Listed below are the maximum zone-centre phonon frequency without LO shift, volume per atom, band gap and density of 12 crystals of three elements. All values were calculated with HSE06+D3(BJ) in the unnamed plane-wave code.

\begin{tabular}{lrrrrr}
\hline
crystal & structure & max. phonon at Γ, no LO shift (cm⁻¹) & volume per atom (Å³) & band gap (eV) & density (g/cm³) \\
\hline
H3C4O & P2\_1/c & 3300.33 & 10.3 & 3.779 & 1.353 \\
H5C9Cl & P-1 & 3235.97 & 10.4 & 1.774 & 1.580 \\
CdH6C2 & P2\_1/c & 3148.27 & 10.4 & 4.901 & 2.524 \\
SiGeO4 & I4\_1/a & 915.71 & 10.9 & 5.548 & 4.165 \\
H3C4S & P2\_1/c & 3267.49 & 11.5 & 3.439 & 1.500 \\
H3SeC4 & P2\_1/c & 3260.96 & 12.0 & 3.155 & 2.258 \\
TeH3C4 & P2\_1/c & 3241.56 & 13.0 & 2.593 & 2.852 \\
C8NCl4 & P-1 & 2332.94 & 16.1 & 1.854 & 1.997 \\
C4S3F4 & P-1 & 1580.71 & 16.5 & 3.577 & 2.017 \\
ZrTiS6 & Pm & 591.76 & 18.6 & 1.443 & 3.701 \\
SiGeS4 & I4\_1/a & 614.27 & 20.7 & 2.278 & 3.055 \\
Ga4Te3Se & Pm & 301.27 & 27.5 & 0.724 & 5.592 \\
\hline
\end{tabular}

Among these crystals, H3C4O has the highest maximum zone-centre phonon frequency without LO shift, at 3300.33 cm⁻¹, and Ga4Te3Se the lowest maximum zone-centre phonon frequency without LO shift, at 301.27 cm⁻¹. Crystals with a higher density tend to have a lower maximum zone-centre phonon frequency without LO shift. TeH3C4 runs against this tendency: its density is higher than that of C8NCl4 (2.852 g/cm³ vs. 1.997 g/cm³), but its maximum zone-centre phonon frequency without LO shift is higher (3241.56 cm⁻¹ vs. 2332.94 cm⁻¹). For the 8 crystals that contain carbon, the mean maximum zone-centre phonon frequency without LO shift is 2921.03 cm⁻¹, compared with 605.75 cm⁻¹ for the rest.